### Point defects in crystals that contain niobium: density of states near the Fermi level, distance to the site's neighbours and change in volume per atom

Using the unnamed code with HSEsol, we obtained the density of states near the Fermi level, distance to the site's neighbours and change in volume per atom of 6 point defects in crystals that contain niobium, listed in the table below.

| crystal | crystal structure | defect | DOS within 0.4 eV of the Fermi level (states/eV per atom) | mean distance to neighbours (Å) | change in volume (%) |
|---|---|---|---|---|---|
| Nb3Se4 | P6_3/m | Te-doped, cell of 42 atoms | 0.29 | 2.80 | 1.4 |
| NbAl3 | I4/mmm | Cd-doped, cell of 36 atoms | 0.18 | 2.84 | 1.0 |
| NbWSi2C4 | P3m1 | B-doped, cell of 32 atoms | 0.24 | 2.09 | 0.9 |
| Nb4Al3 | P6/mmm | Hf-doped, cell of 28 atoms | 0.59 | 3.06 | 0.8 |
| Nb2AlMo2C3 | P6_3/mmc | 6.25% W | 0.35 | 2.06 | 0.0 |
| Nb3Pt | Pm-3n | Cu-doped, cell of 32 atoms | 0.78 | 2.81 | -0.5 |

Sorting the crystals by distance to the site's neighbours gives no recognizable pattern in the density of states near the Fermi level.